**Distance to the site's neighbours and density of states near the Fermi level for a set of point defects in crystals that contain tungsten**

Calculated distance to the site's neighbours and density of states near the Fermi level are given for 12 point defects in crystals that contain tungsten. The calculations used PBE+D3(BJ) and were run in VASP.

| crystal | crystal structure | defect | mean distance to neighbours (Å) | DOS within 0.4 eV of the Fermi level (states/eV per atom) |
|---|---|---|---|---|
| NbWSe2S2 | P3m1 | N-doped, cell of 24 atoms | 2.014 | 0.37 |
| ReW2MoS8 | Pmm2 | Ta-doped, cell of 24 atoms | 2.437 | 0.13 |
| ZrWSe2S2 | P3m1 | 25% Cl | 2.616 | 0.33 |
| TaWSe2S2 | P3m1 | 25% Sb | 2.997 | 0.30 |
| WMo3Te8 | Pm | 12.5% Sb | 2.818 | 0.34 |
| TaWSe3S | P3m1 | 11.1% Nb | 2.532 | 0.41 |
| Ti2WMoS8 | P3m1 | As-doped, cell of 36 atoms | 2.553 | 0.33 |
| V2W2TeS7 | P3m1 | 4.76% P | 2.431 | 0.46 |
| NbWTeSe3 | Pm | As-doped, cell of 24 atoms | 2.565 | 0.53 |
| TaWS4 | P-6m2 | P-doped, cell of 24 atoms | 2.454 | 0.35 |
| NbWTe2Se2 | P-6m2 | Sb-doped, cell of 24 atoms | 2.961 | 0.62 |
| TaWTeS3 | P3m1 | 3.7% N | 2.043 | 0.38 |

No clear relation between the distance to the site's neighbours and the density of states near the Fermi level is apparent in this table. The mean density of states near the Fermi level is 0.51 states/eV per atom over the 3 crystals that contain niobium and 0.34 states/eV per atom over all other entries.